Calculations with LDA in VASP provided the refractive index and band gap of 13 crystals of space group I-4m2, which are presented in the following table. Band gaps calculated with LDA are usually smaller than measured ones.

| crystal | long-wavelength refractive index | band gap (eV) |
|---|---|---|
| HfSiO4 | 1.972 | 4.01 |
| YTaSi2O8 | 2.042 | 3.49 |
| LuTaSi2O8 | 2.052 | 3.55 |
| ZrHfO4 | 2.078 | 4.02 |
| Hf2SiSnO8 | 2.080 | 3.58 |
| ZrGeO4 | 2.093 | 3.25 |
| TaAlGe2O8 | 2.124 | 3.83 |
| YTaO4 | 2.127 | 2.53 |
| ScTaO4 | 2.199 | 2.63 |
| HfTiO4 | 2.332 | 2.24 |
| TaNbB2O8 | 2.346 | 3.08 |
| ZrTiO4 | 2.369 | 2.22 |
| Al3As2P | 3.018 | 1.31 |

Al3As2P shows the highest refractive index in the set, 3.018, while the lowest refractive index, 1.972, is found for HfSiO4. In the majority of cases, the crystals of higher refractive index are those of smaller band gap. An exception is TaAlGe2O8. Its refractive index (2.124) is higher than that of YTaSi2O8 (2.042), yet its band gap, 3.83 eV, is larger than the 3.49 eV of YTaSi2O8. The tendency is also not borne out by TaNbB2O8 and YTaO4. In this case the crystal with the higher refractive index, TaNbB2O8 at 2.346 versus 2.127, has the larger band gap, 3.08 eV against 2.53 eV. With refractive index values of 2.124 and 2.127, TaAlGe2O8 and YTaO4 are almost indistinguishable in this respect, whereas their band gap values, 3.83 eV and 2.53 eV, are clearly distinct.